### Worked example: surface energy and work function of films with (001) faces

Here we look at 9 films with (001) faces. For each one, the surface energy and work function were calculated with PBE, using Quantum ESPRESSO 7.5.

| crystal | crystal structure | film | surface energy (J/m²) | work function (eV) |
|---|---|---|---|---|
| BaZn2(001) | Imma | 6.1 Å | 0.552 | 2.437 |
| YS(001) | rock salt | 11.1 Å | 0.583 | 2.449 |
| WO2(001) | rutile | 6.8 Å | 1.542 | 4.031 |
| CoGe(001) | P2_13 | 11.6 Å | 1.309 | 4.497 |
| Cu2Sb(001) | P4/nmm | 12.3 Å | 0.452 | 4.519 |
| PdTe2(001) | Pa-3 | 10.2 Å | 0.260 | 4.561 |
| InP(001) | rock salt | 13.6 Å | 0.375 | 4.603 |
| PdSi(001) | Pnma | 9.3 Å | 1.519 | 4.705 |
| Au(001) | bcc | 11.6 Å | 1.041 | 4.946 |

The work function ranges from 2.437 eV for BaZn2(001) up to 4.946 eV for Au(001). In this table, the surface energy and the work function show no clear relation to each other.